## Computed band gap on the k-point mesh and lattice parameter c for crystals of space group P-6c2 that contain oxygen

Using VASP with PBE+U, the band gap on the k-point mesh and lattice parameter c were calculated for 14 crystals of space group P-6c2 that contain oxygen, and the results are collected below. Gaps under 0.1 eV are given as zero.

| crystal | gap on the k-point mesh (eV) | c (Å) |
|---|---|---|
| RbCaV3O9 | 3.0 | 10.93 |
| RbFeAs3O9 | 1.3 | 10.43 |
| BaCr4O9 | 0.0 | 10.40 |
| KNiAs3O9 | 2.5 | 10.30 |
| KMnP3O9 | 4.3 | 10.14 |
| CsMn3MoO9 | 0.0 | 10.11 |
| RbTaMn3O9 | 0.4 | 10.09 |
| RbCoP3O9 | 3.4 | 9.97 |
| BaCrSi3O9 | 1.1 | 9.79 |
| CsVSi3O9 | 1.6 | 9.71 |
| EuSi3GeO9 | 2.0 | 9.70 |
| RbVSi3O9 | 1.6 | 9.69 |
| EuSi4O9 | 2.6 | 9.49 |
| KNiN3O9 | 2.5 | 9.10 |

Of all entries, the lattice parameter c is largest for RbCaV3O9, at 10.93 Å, and smallest for KNiN3O9, at 9.10 Å. No clear relation between lattice parameter c and band gap on the k-point mesh is evident in this table. KMnP3O9 and CsMn3MoO9 have nearly the same lattice parameter c (10.14 Å and 10.11 Å) but clearly different values of band gap on the k-point mesh (4.3 eV and 0.0 eV). A mean lattice parameter c of 9.68 Å is found for the 5 entries that contain silicon, as against 10.16 Å for the others.